Runs in VASP 6.6.1 with r2SCAN gave the minimum direct gap and basal-plane phonon-limited electron mobility at 300 K of the 6 crystals of three elements listed in the table. The mobility also draws on other calculations: HSE06 bands from VASP, and GGA electron–phonon couplings from Quantum ESPRESSO. Mean atomic mass was not a result of the runs. It was worked out from each formula.

```
crystal   structure  mean atomic mass (u)  minimum direct gap (eV)  basal-plane phonon-limited electron mobility at 300 K (cm²/(V s))
Ca3SeS2       P-3m1                 43.89                     3.33                                                                 72
MgZrN2         R-3m                 35.89                     2.48                                                                283
Mg2TeSe        P3m1                 63.80                     2.40                                                                290
SrAsH           R3m                 54.52                     1.99                                                                 61
AlGeP          P3m1                 43.53                     1.42                                                                300
Al2InSb3      I-4m2                 89.01                     1.23                                                               4287
```

The minimum direct gap ranged from 1.23 eV for Al2InSb3 up to 3.33 eV for Ca3SeS2. A larger minimum direct gap tended to go with a lower basal-plane phonon-limited electron mobility at 300 K in this table. MgZrN2 and SrAsH were one exception. Although MgZrN2 had the larger minimum direct gap (2.48 eV, against 1.99 eV for SrAsH), its basal-plane phonon-limited electron mobility at 300 K of 283 cm²/(V s) was higher than the 61 cm²/(V s) of SrAsH.